Calculated with AM05 in VASP, the maximum zone-centre phonon frequency without LO shift, volume per atom, density and minimum optical phonon frequency of 9 crystals of two elements are collected in the table below.

```
crystal    structure  max. phonon at Γ, no LO shift (cm⁻¹)  volume per atom (Å³)  density (g/cm³)  min. optical phonon at Γ (cm⁻¹)
BeO         P4_2/mnm                                965.84                  7.18             2.89                           182.61
TiO2          rutile                                788.28                 10.41             4.25                           −34.73
Si5Ge3          Cmm2                                481.43                 21.13             3.52                            86.72
Si2Ge           Imm2                                478.27                 21.01             3.39                            99.30
Al2Ru           Fddd                                474.67                 13.68             6.27                           134.69
TiSe2         rutile                                321.30                 21.97             5.18                            32.39
NiS        NiAs type                                288.71                 12.70             5.93                            98.20
ThNi2    cubic Laves                                252.15                 15.60            12.40                            93.23
PtMo            Pmma                                229.33                 14.76            16.38                            98.80
```

Of all entries, PtMo has the highest density at 16.38 g/cm³, while BeO has the lowest at 2.89 g/cm³. By and large, maximum zone-centre phonon frequency without LO shift decreases as density increases across these crystals. Compare TiO2 with Si2Ge. The density of TiO2 is higher (4.25 g/cm³ against 3.39 g/cm³), yet its maximum zone-centre phonon frequency without LO shift (788.28 cm⁻¹) is higher than that of Si2Ge (478.27 cm⁻¹). Negative entries in the phonon frequency table denote imaginary frequencies. Any such entry means the structure is not stable in this form.